**Calculated volume per atom, density, minimum optical phonon frequency and band gap of crystals of two elements**

The table below lists the volume per atom, density, minimum optical phonon frequency and band gap of 9 crystals of two elements, as calculated with r2SCAN+rVV10 in the unnamed plane-wave code.

```
crystal	structure	volume per atom (Å³)	density (g/cm³)	min. optical phonon at Γ (cm⁻¹)	band gap (eV)
BN	P-6m2	8.81	2.34	54.7	4.9
BN	P6_3/mmc	8.83	2.33	53.0	4.7
SnS2	P6_3mc	23.10	4.38	26.6	1.6
ZrS2	P6_3mc	23.13	3.72	23.7	1.3
PtS2	P6_3mc	19.31	7.43	27.9	1.1
GeSe	Pnma	23.75	5.30	33.4	1.0
MoS2	P6_3mc	17.80	4.98	35.9	0.0
VS2	P6_3mc	17.84	3.57	33.9	0.0
WS2	P6_3mc	17.99	7.63	27.7	0.0
```

Comparing the columns shows that a smaller volume per atom mostly accompanies a higher minimum optical phonon frequency, even if the pattern has exceptions. A counterexample appears with GeSe and SnS2: with 33.4 cm⁻¹ against 26.6 cm⁻¹, GeSe has the higher minimum optical phonon frequency, and still its volume per atom is larger, at 23.75 Å³ compared with 23.10 Å³. The 6 crystals that contain sulfur have a mean minimum optical phonon frequency of 29.3 cm⁻¹, while the remaining crystals average 47.0 cm⁻¹.